### Mean nearest-neighbour distance, formation energy and density across crystals that contain cobalt

We ran LDA calculations in SIESTA on 21 crystals that contain cobalt, and what you see in the table are the resulting mean nearest-neighbour distance, formation energy and density. The mean atomic mass isn't something we calculated. It follows directly from the formula.

| crystal | structure | mean nearest-neighbour distance (Å) | formation energy (eV/atom) | mean atomic mass (u) | density (g/cm³) |
|---|---|---|---|---|---|
| Sc3CoC4 | Immm | 1.86 | -0.60 | 30.2 | 4.76 |
| FeCoB2 | Pmc2_1 | 1.95 | -0.52 | 34.1 | 7.58 |
| Al3Co | Cu3Au type | 2.63 | -0.24 | 35.0 | 4.50 |
| Al6Co2Ni | P-3m1 | 2.40 | -0.38 | 37.6 | 4.35 |
| CoNiSi4 | P4/mmm | 2.29 | -0.56 | 38.3 | 5.11 |
| Co2NiSi6 | P-3m1 | 2.27 | -0.59 | 38.3 | 5.14 |
| TiCo2RuSi8 | P4/mmm | 2.33 | -0.43 | 41.0 | 4.96 |
| Co2RuSi6 | Immm | 2.31 | -0.49 | 43.0 | 5.46 |
| Co2Ni2IrSi10 | R3m | 2.29 | -0.54 | 47.2 | 6.03 |
| TiAlCoCu | Pmm2 | 2.38 | -0.26 | 49.3 | 6.62 |
| Co2PtSi6 | Immm | 2.31 | -0.58 | 53.5 | 6.64 |
| LiInCo4Se8 | F-43m | 2.38 | -0.35 | 70.7 | 6.29 |
| CoNi2Cu3Sn2 | Pm | 2.53 | 0.00 | 75.5 | 9.93 |
| TaCo6Mo | P-6m2 | 2.44 | -0.27 | 78.8 | 11.86 |
| InCoCuPd | F-43m | 2.60 | 0.04 | 85.9 | 10.53 |
| Nb3Co3Ru5Mo | Pmm2 | 2.60 | -0.12 | 88.1 | 10.90 |
| CoAg4 | I4/m | 2.73 | 0.31 | 98.1 | 10.83 |
| CoNiPt2Ge4 | Pm | 2.37 | -0.40 | 99.8 | 11.56 |
| Ti4CoIr3Sb4 | P-43m | 2.55 | -0.70 | 109.5 | 10.08 |
| CoAuSn2 | Imm2 | 2.58 | -0.07 | 123.3 | 10.94 |
| Zr4CoIr3Sb4 | P-43m | 2.65 | -0.87 | 124.0 | 10.39 |

The mean nearest-neighbour distance spans from 1.86 Å for Sc3CoC4 up to 2.73 Å for CoAg4. Now compare mean nearest-neighbour distance with mean atomic mass: crystals with a larger mean nearest-neighbour distance mostly have a higher mean atomic mass too. If you compare Al3Co with CoNiPt2Ge4, it goes against the trend. Al3Co has the larger mean nearest-neighbour distance (2.63 Å against 2.37 Å), and still its mean atomic mass (35.0 u) is lower than that of CoNiPt2Ge4 (99.8 u). For Al6Co2Ni and CoNiPt2Ge4 the mean nearest-neighbour distance hardly differs (2.40 Å and 2.37 Å), while the mean atomic mass clearly does (37.6 u and 99.8 u).

It helps to remember that LDA tends to give slightly smaller volumes than measured, so the densities are slightly high. These calculations do not settle whether the crystals can be made. Some of them have only ever existed on paper.